# Crystals of the Cu3Au type that contain nickel: lattice parameter a, elastic constant C11 and bulk modulus

This table covers 6 crystals of the Cu3Au type that contain nickel. Its columns give the lattice parameter a, elastic constant C11 and bulk modulus. The numbers come from MEAM calculations run in LAMMPS 22 Jul 2025.

```
crystal  a (Å)  C11 (GPa)  bulk modulus (GPa)
Ni3Pd     3.64     251.81                 187
TiNi3     3.63     233.57                 167
MnNi3     3.56     238.40                 175
FeNi3     3.55     287.12                 184
Co3Ni     3.53     308.12                 211
CoNi3     3.53     273.75                 196
```

Let us start with the bulk modulus. Co3Ni has the highest bulk modulus in the table, at 211 GPa. TiNi3 has the lowest, at 167 GPa. There is a tendency in the table. Crystals with a higher bulk modulus generally show a higher elastic constant C11. It holds for most crystals, but not necessarily for all. Be careful with this trend. For Ni3Pd, the bulk modulus is 187 GPa and the elastic constant C11 is 251.81 GPa. For FeNi3, the bulk modulus is 184 GPa and the elastic constant C11 is 287.12 GPa. Here the higher bulk modulus comes with an elastic constant C11 that is lower.